Minimum direct gaps calculated for crystals of space group R-3 that contain carbon

For 10 crystals of space group R-3 that contain carbon we have calculated the minimum direct gaps with HSE06@PBE, using GPAW 26.7.0, and the results are collected in the following table. All crystal structures were first relaxed with a different method, namely r2SCAN, and then used in these calculations. The mean atomic mass needs no calculation of this kind, since the formula determines it. It should be kept in mind that such calculations say nothing about whether each of these crystals can actually be made. Some of them exist only on paper.

| crystal | mean atomic mass (u) | minimum direct gap (eV) |
|---|---|---|
| Na2MgC2O6 | 17 | 6.78 |
| KAuC2N2 | 48 | 3.34 |
| ZnCdC2O6 | 30 | 6.06 |
| Li2MgC2O6 | 14 | 7.36 |
| MgAg2C2O6 | 33 | 3.51 |
| MgCdC2S6 | 35 | 2.24 |
| NaAuC2N2 | 45 | 2.10 |
| CaZnC2O6 | 23 | 7.14 |
| CsAuC2N2 | 64 | 4.31 |
| C | 12 | 5.98 |

Of all the crystals in the table, Li2MgC2O6 has the largest minimum direct gap, 7.36 eV, and NaAuC2N2 the smallest, 2.10 eV. Crystals with a higher mean atomic mass tend to have a smaller minimum direct gap, though the rule is not without exceptions. CaZnC2O6 is an exception: its mean atomic mass is higher than that of C (23 u against 12 u), yet its minimum direct gap is larger, 7.14 eV against 5.98 eV. Taking the 5 crystals that contain oxygen on their own, we find a mean minimum direct gap of 6.17 eV. For the remaining crystals the mean is 3.59 eV.